**Calculated volume per atom and c-axis product of resistivity and mean free path for crystals of space group P-3m1**

For this exercise we calculated the volume per atom and c-axis product of resistivity and mean free path of 7 crystals of space group P-3m1 with PBE, using VASP 6.6.1, and collected the results in the table.

| crystal | volume per atom (Å³) | c-axis product of resistivity and mean free path (×10⁻¹⁶ Ω m²) |
|---|---|---|
| HfTi2N3 | 10.341 | 9.09 |
| ZrTi2N3 | 10.451 | 7.26 |
| Al3Pt2 | 16.291 | 27.70 |
| Sc3Cu2Ru | 17.058 | 9.64 |
| Al3Co | 14.358 | 9.33 |
| CdAg | 19.781 | 10.98 |
| Ni2Ge3 | 15.117 | 7.93 |

Of the crystals in the table, CdAg has the largest volume per atom, 19.781 Å³, and HfTi2N3 has the smallest, 10.341 Å³. Crystals with a larger volume per atom mostly have a larger c-axis product of resistivity and mean free path as well, although this is a tendency rather than a strict rule. Compare ZrTi2N3 with HfTi2N3. Although ZrTi2N3 has the larger volume per atom of the two (10.451 Å³ against 10.341 Å³), its c-axis product of resistivity and mean free path of 7.26 ×10⁻¹⁶ Ω m² is smaller than the 9.09 ×10⁻¹⁶ Ω m² of HfTi2N3.